### Results for crystals of two elements: density of states near the Fermi level and Fermi velocity

Calculations with optB86b-vdW in VASP 6.6.1 were made for 16 crystals of two elements, and the density of states near the Fermi level and Fermi velocity obtained from them are listed below. The atomic positions and cells had been relaxed with PBE before the present calculations were made. The column with the mean atomic mass did not come from the calculations but from the formulas.

```
crystal	mean atomic mass (u)	DOS within 0.2 eV of the Fermi level (states/eV per atom)	mean Fermi velocity (×10⁵ m/s)
TaW2 (Fmmm)	182.88	0.45	7.5
GaPb (R-3m)	138.46	0.45	12.0
HfMo (Cmmm)	137.22	1.06	5.3
InSb (Pmmn)	118.29	0.62	8.1
AlPb (R-3m)	117.09	0.48	12.2
MgPb (R-3m)	115.75	0.32	11.6
TaAl (WC type)	103.97	0.51	5.7
CdAs (rock salt)	93.67	0.58	8.8
TiPd (Pmma)	77.14	1.24	2.8
TiMo (Cmmm)	71.91	1.23	4.4
MnZn3 (Cu3Au type)	62.77	0.59	4.7
MoH (P4_2/mmc)	48.48	0.57	4.9
AlGa (R-3m)	48.35	0.41	14.0
Cu2H (C2/m)	42.70	0.16	9.5
AlFe (CsCl type)	41.41	1.13	3.1
Si3C (R3m)	24.07	0.19	6.5
```

Of all the crystals listed, TiPd had the highest density of states near the Fermi level and Cu2H the lowest. Crystals with a higher density of states near the Fermi level tended to have a lower Fermi velocity. An exception was found in AlPb and Si3C. Although the density of states near the Fermi level was higher for AlPb (0.48 states/eV per atom) than for Si3C (0.19 states/eV per atom), the Fermi velocity of AlPb was higher: 12.2 ×10⁵ m/s against 6.5 ×10⁵ m/s. Crystals that contain molybdenum, of which there were 3, had a mean density of states near the Fermi level of 0.95 states/eV per atom, compared with 0.55 states/eV per atom for all others.